# A comparison of mean nearest-neighbour distance and effective electron mass in single layers

This section looks at 6 single layers. For each of them, the mean nearest-neighbour distance and effective electron mass were calculated with PBEsol, using Quantum ESPRESSO 7.5.

```
crystal	mean nearest-neighbour distance (Å)	electron mass (mₑ)
InS	2.524	0.2
PbO	2.315	0.4
InSe	2.648	0.2
WS2	2.400	0.3
Sb2TeSe2	2.892	0.1
AlInO3	1.965	0.5
```

Sb2TeSe2 has the largest mean nearest-neighbour distance in the table (2.892 Å), while the smallest mean nearest-neighbour distance belongs to AlInO3 (1.965 Å). The mean nearest-neighbour distance and the effective electron mass tend to move in opposite directions, so a larger mean nearest-neighbour distance usually comes with a smaller effective electron mass.